The following table gives work function, density of states near the Fermi level, mean nearest-neighbour distance and surface energy for 9 films that contain yttrium. Each value is a calculated one. The method is PBE, and the program is VASP.

\begin{tabular}{lrrrrrr}
\hline
crystal & crystal structure & film & work function (eV) & DOS within 0.2 eV of the Fermi level (states/eV per atom) & mean nearest-neighbour distance (Å) & surface energy (J/m²) \\
\hline
YTiSi(100) & P4/nmm & 4.0 Å & 3.126 & 0.8 & 2.67 & 1.479 \\
YAlSi(110) & Cmcm & 3.7 Å & 3.184 & 0.8 & 2.67 & 1.374 \\
YAu(110) & CsCl type & 10.2 Å & 3.330 & 0.8 & 3.00 & 0.933 \\
YRe2(10-10) & P6\_3/mmc & 14.1 Å & 3.173 & 0.8 & 2.75 & 2.003 \\
YGa2(11-20) & P6/mmm & 12.7 Å & 4.269 & 0.6 & 2.71 & 1.208 \\
YMgTl(10-10) & P-62m & 19.6 Å & 3.421 & 0.5 & 3.03 & 1.117 \\
YCo2B2(101) & I4/mmm & 6.6 Å & 4.805 & 0.5 & 2.11 & 2.424 \\
YBi(001) & rock salt & 12.7 Å & 3.992 & 0.1 & 3.12 & 0.468 \\
YB6(111) & Pm-3m & 11.8 Å & 4.285 & 0.1 & 1.81 & 1.349 \\
\hline
\end{tabular}

The mean nearest-neighbour distance tends to fall as the surface energy rises. When the surface energy is higher, the mean nearest-neighbour distance is mostly smaller. An exception is YRe2(10-10). Its surface energy of 2.003 J/m² is higher than the 1.349 J/m² of YB6(111). Its mean nearest-neighbour distance of 2.75 Å is larger than the 1.81 Å of YB6(111).

The mean nearest-neighbour distance ranges from 1.81 Å for YB6(111) to 3.12 Å for YBi(001). YAlSi(110) and YB6(111) match closely in surface energy (1.374 J/m², 1.349 J/m²). Yet the mean nearest-neighbour distance of YAlSi(110) is 2.67 Å, while that of YB6(111) is 1.81 Å.